**Worked example: density of states near the Fermi level and change in volume per atom of point defects in crystals that contain tantalum**

For this exercise, 14 point defects in crystals that contain tantalum were calculated with PBEsol in the unnamed plane-wave code, and the table gives their density of states near the Fermi level and change in volume per atom.

| crystal | crystal structure | defect | DOS within 0.4 eV of the Fermi level (states/eV per atom) | change in volume (%) |
|---|---|---|---|---|
| TaCr2 | cubic Laves | Mo-doped, cell of 24 atoms | 1.056 | 1.54 |
| Ta3Nb2VC3 | P3m1 | Hf-doped, cell of 36 atoms | 0.448 | 0.53 |
| TaNb2WO8 | Cmm2 | 25% Sb | 0.352 | 3.26 |
| Hf3TaC4 | P4/mmm | Zr-doped, cell of 32 atoms | 0.190 | 1.00 |
| ZrTa5C6 | P-3m1 | N-doped, cell of 48 atoms | 0.301 | -0.13 |
| TaNbAl6 | C2/m | Hg-doped, cell of 48 atoms | 0.190 | 0.94 |
| Ta2NbC3 | Immm | P-doped, cell of 30 atoms | 0.344 | 2.99 |
| TaAlCo2 | Heusler | V-doped, cell of 32 atoms | 0.576 | -1.16 |
| TaSi2C3 | P3m1 | Cr-doped, cell of 48 atoms | 0.189 | -1.30 |
| TaAlCoRu | P4mm | Ni-doped, cell of 32 atoms | 0.662 | -0.62 |
| TaNb4N5 | P-6m2 | Mo-doped, cell of 40 atoms | 0.104 | -0.37 |
| TaSi2 | P6_222 | 11.1% Hf | 0.292 | 0.96 |
| TiTa3C4 | Pm-3m | Cl-doped, cell of 32 atoms | 0.302 | 3.51 |
| TaMo | Cmmm | Sc-doped, cell of 32 atoms | 0.774 | 0.35 |

Comparing the change in volume per atom and the density of states near the Fermi level column, we find no clear trend between them.